Using VASP at the PBEsol level, we calculated the density and Fermi velocity of 9 crystals of space group Pmm2. The table summarizes the results.

| crystal | density (g/cm³) | mean Fermi velocity (×10⁵ m/s) |
|---|---|---|
| RbTiSeO | 3.841 | 1.95 |
| CsTiSeO | 4.378 | 2.03 |
| MnNiPd2 | 10.230 | 2.25 |
| CoNiRu2 | 11.089 | 2.71 |
| CoRhRu2 | 11.935 | 3.42 |
| Li2HfTa | 8.431 | 4.56 |
| Si2GeC | 3.795 | 5.01 |
| Ta2SiGe | 11.940 | 6.92 |
| LiBTeS | 3.952 | 9.63 |

The data give no clear link between the density and the Fermi velocity.